Crystals that contain scandium: calculated mean nearest-neighbour distance, band gap and density

The table below lists the mean nearest-neighbour distance, band gap and density of 11 crystals that contain scandium, calculated with AM05 in SIESTA 5.4.2.

| crystal | mean nearest-neighbour distance (Å) | band gap (eV) | density (g/cm³) |
|---|---|---|---|
| ScAlO3 (R-3c) | 1.915 | 3.965 | 4.207 |
| ScTaO4 (Cmmm) | 1.994 | 2.486 | 6.797 |
| ScAlIn2O6 (P-6m2) | 2.011 | 2.104 | 5.480 |
| ScAu2BiO4 (P-3m1) | 2.092 | 1.230 | 9.289 |
| Sc3InN4 (P-43m) | 2.107 | 2.230 | 4.336 |
| YSc2InN4 (I4/mmm) | 2.306 | 0.570 | 5.807 |
| LaScN2 (P4/mmm) | 2.467 | 0.000 | 5.804 |
| ScVSi2 (Pmn2_1) | 2.468 | 0.000 | 4.211 |
| ScNiSb (half-Heusler) | 2.607 | 0.339 | 6.864 |
| ScBr3 (ReO3 type) | 2.628 | 1.765 | 3.256 |
| ScAu (CsCl type) | 2.902 | 0.000 | 10.661 |

Band gap and mean nearest-neighbour distance tend to move in opposite directions here, with some exceptions. Against the tendency, ScBr3 shows a larger band gap than LaScN2 (1.765 eV vs. 0.000 eV), while its mean nearest-neighbour distance is larger (2.628 Å vs. 2.467 Å). Of all entries, ScAu has the largest mean nearest-neighbour distance at 2.902 Å, while ScAlO3 has the smallest at 1.915 Å.